Below are the elastic constant C11, minimum optical phonon frequency and elastic constant C33 of 16 crystals that contain ruthenium. Each value was computed with MACE-MPA-0 in MACE.

| crystal | structure | C11 (GPa) | min. optical phonon at Γ (cm⁻¹) | C33 (GPa) |
|---|---|---|---|---|
| RuMoN2 | P-3m1 | 450.67 | -184 | 580.15 |
| Ru3Ge | P6_3/mmc | 363.93 | -65 | 417.11 |
| TaNbMn2Ru4 | R-3m | 389.03 | 103 | 401.82 |
| Ru6Si2Ge | P-62m | 334.43 | 56 | 389.88 |
| PdRuGe | P6_3/mmc | 271.72 | 69 | 367.31 |
| Ti2RuC | P6_3/mmc | 313.42 | 38 | 301.03 |
| ZrHfRuN3 | P-3m1 | 368.83 | -306 | 294.66 |
| Ni3RuSi8 | R-3m | 194.00 | 59 | 244.40 |
| Fe2CoRu | P4/mmm | 255.60 | 140 | 243.25 |
| PdRuGe | P4/nmm | 158.78 | 44 | 235.72 |
| CoIr2RuSi8 | P4mm | 197.83 | 72 | 210.03 |
| NiCu3Ru | I4mm | 251.25 | 95 | 193.39 |
| Sr2YRuO6 | R-3 | 200.59 | 39 | 185.51 |
| CoPt2RuSi8 | P4mm | 178.23 | 31 | 184.44 |
| Cd6PtRuC2 | P4/mmm | 128.31 | -37 | 137.91 |
| SrRuSO2 | P4/mmm | 173.81 | -180 | 77.83 |

No crystal in the table exceeds the elastic constant C33 of RuMoN2, which is 580.15 GPa, and none falls below that of SrRuSO2, which is 77.83 GPa. There is a general tendency for the elastic constant C33 to be higher where the elastic constant C11 is higher. NiCu3Ru and Ni3RuSi8 run against this tendency. Although the elastic constant C11 of NiCu3Ru is higher, 251.25 GPa as against 194.00 GPa, its elastic constant C33 (193.39 GPa) is lower than that of Ni3RuSi8 (244.40 GPa).

Negative entries in the phonon table stand for imaginary frequencies, which indicate that the structure is unstable in the given form. Whether every crystal listed here can actually be made is not settled by such calculations, and some are known only on paper.